### Mean nearest-neighbour distance and surface energy of films with (100) faces

We calculated mean nearest-neighbour distance and surface energy for 15 films with (100) faces. The method was EAM, and the program was LAMMPS.

| crystal | crystal structure | film | mean nearest-neighbour distance (Å) | surface energy (J/m²) |
|---|---|---|---|---|
| Ag8Au(100) | I4/mmm | 8.6 Å | 2.815 | 1.053 |
| TiAgPd2(100) | Pmmn | 6.9 Å | 2.773 | 1.322 |
| TaW(100) | Cmmm | 11.2 Å | 2.760 | 2.648 |
| TiMo(100) | Cmmm | 4.8 Å | 2.759 | 2.033 |
| TaMo(100) | Cmmm | 11.3 Å | 2.751 | 2.490 |
| TaWMo(100) | I4mm | 6.4 Å | 2.738 | 2.643 |
| TaW2(100) | Fmmm | 6.4 Å | 2.726 | 2.753 |
| WMo(100) | Cmmm | 6.3 Å | 2.722 | 2.765 |
| TaW2Mo2(100) | C2/m | 19.4 Å | 2.709 | 2.919 |
| TaW5(100) | P2/m | 5.5 Å | 2.667 | 3.168 |
| AlCu(100) | C2/m | 7.6 Å | 2.546 | 1.368 |
| CoNiCuMo(100) | I-4m2 | 7.2 Å | 2.489 | 1.793 |
| FeCoPt(100) | Imm2 | 5.3 Å | 2.483 | 2.659 |
| FeCoNi(100) | I4mm | 6.1 Å | 2.473 | 2.018 |
| FeNi3(100) | Pmmn | 4.1 Å | 2.422 | 1.573 |

Knowing the surface energy of a crystal here says little about its mean nearest-neighbour distance. For the 6 crystals that contain tungsten, the mean surface energy is 2.816 J/m². For the rest it is 1.812 J/m².